For 9 crystals of two elements, we compute the densities of states near the Fermi level with SCAN, using VASP, and collect the results in the table below. We first relax all structures with PBEsol and then carry out the calculations on them. The formula of each crystal fixes its mean atomic mass, so this column is not a result of the calculations.

\begin{tabular}{lrrr}
\hline
crystal & structure & DOS within 0.2 eV of the Fermi level (states/eV per atom) & mean atomic mass (u) \\
\hline
HfC & rock salt & 0.1 & 95.25 \\
PdSe & zinc blende & 0.8 & 92.70 \\
NbN & NiAs type & 0.2 & 53.46 \\
NiRu & R-3m & 1.1 & 79.88 \\
LaZn2 & P6/mmm & 0.8 & 89.89 \\
CuMo & P4/nmm & 0.5 & 79.75 \\
InHg2 & I4/mmm & 0.3 & 172.00 \\
ZrCu & Cmcm & 0.9 & 77.39 \\
Nb3Ga & Pm-3n & 1.4 & 87.11 \\
\hline
\end{tabular}

Sorting the crystals by density of states near the Fermi level does not bring the mean atomic mass into any clear order. The density of states near the Fermi level ranges from 0.1 states/eV per atom for HfC up to 1.4 states/eV per atom for Nb3Ga.